Band gaps of crystals that contain bromine

For 10 crystals that contain bromine I computed band gaps at the PBEsol level in FLEUR MaX-R8.1. The table gives the values. For the structures, I used those obtained earlier by relaxation with PBE. Unlike the other values, the mean atomic mass follows from the formula alone.

```
crystal	band gap (eV)	mean atomic mass (u)
Pb2Br2O (Cmmm)	1.020	118.04
Cs2InAuBr6 (Fm-3m)	0.000	105.70
ZnHgAsBr (P3m1)	0.000	105.20
HfBrCl (P4/nmm)	0.000	97.95
Cs2SnBr6 (Fm-3m)	1.395	95.99
AgBr (zinc blende)	0.988	93.89
Cu2IBr (Pmc2_1)	0.639	83.47
CuAgBr2 (P-4m2)	0.283	82.81
CuAg3Br2Cl2 (R-3m)	0.000	77.23
MgZnBr4 (Cmmm)	2.066	68.22
```

The mean atomic mass and the band gap do not appear to be related in any clear way here.